# Results for crystals of space group Fmmm: density and volume per atom

For 11 crystals of space group Fmmm, I calculated the density and volume per atom with PBE, using GPAW 26.7.0. The values are collected below. Note that the mean atomic mass column comes from the chemical formula, not from the calculations.

```
crystal    density (g/cm³)  volume per atom (Å³)  mean atomic mass (u)
CsSnPbI5              5.10                  44.5                 136.7
InTlAsI               6.48                  33.4                 130.3
CoNiB                 8.15                   8.7                  42.8
AlCuSn                6.36                  18.2                  69.7
Ta2Al9W               6.94                  15.7                  65.7
GaTlTeSe              6.63                  30.1                 120.2
AlCuPt                9.81                  16.1                  95.2
Cs2Pd3Se4             5.34                  31.1                 100.1
In2H2ClF3             3.63                  18.5                  40.5
Ca2ZnGe               3.78                  24.0                  54.5
La3Ru8B6              8.89                  14.2                  75.9
```

As a rule, though not without exceptions, a larger volume per atom goes together with a higher mean atomic mass in this table. This does not hold for In2H2ClF3 and La3Ru8B6. Although the volume per atom of In2H2ClF3 is larger (18.5 Å³ compared with 14.2 Å³), its mean atomic mass is lower (40.5 u compared with 75.9 u).